Maximum zone-centre phonon frequency without LO shift and elastic constant C44 across crystals of four elements

For 15 crystals of four elements, we calculated the maximum zone-centre phonon frequency without LO shift and elastic constant C44 with MACE-MPA-0+D3(BJ), using MACE, and collect the results here. As with all such calculations, it remains open whether all of these crystals can be made. Several exist only on paper.

```
crystal	structure	max. phonon at Γ, no LO shift (cm⁻¹)	C44 (GPa)
ScTiTaO6	P4_2nm	827.8	95.6
LuYAl2O6	P-3m1	839.0	142.9
BaCaSb4O12	P-31m	656.0	42.3
LiAlCd2Te4	I-42m	335.5	18.8
RbLiTa2O6	Fm-3m	923.5	91.4
MnBi2Te2Se2	R-3m	176.8	25.0
Hf2SiGeO8	I-4	820.4	82.9
Lu2GaInSe6	P-6m2	249.9	23.6
ScAlGa2N4	P-42m	696.1	118.8
Ce2CdSnO6	R3	594.7	36.6
Ti2Pt2SiGe	R3m	301.2	55.5
Ba2TaGaN4	P4mm	729.4	34.3
ErYV2O8	I-4	808.5	56.4
LaAl2GaO6	R3	735.2	67.4
Zr2TiSiO8	I-4	793.5	26.1
```

Broadly, a higher elastic constant C44 goes with a higher maximum zone-centre phonon frequency without LO shift in this set. Compare ScAlGa2N4 and ErYV2O8: ScAlGa2N4 has the higher elastic constant C44, 118.8 GPa against 56.4 GPa, yet its maximum zone-centre phonon frequency without LO shift of 696.1 cm⁻¹ is lower than the 808.5 cm⁻¹ found for ErYV2O8. Of all entries, RbLiTa2O6 has the highest maximum zone-centre phonon frequency without LO shift, at 923.5 cm⁻¹, and MnBi2Te2Se2 the lowest, at 176.8 cm⁻¹. Mean maximum zone-centre phonon frequency without LO shift: 777.6 cm⁻¹ for the 9 crystals that contain oxygen, 414.8 cm⁻¹ for the others.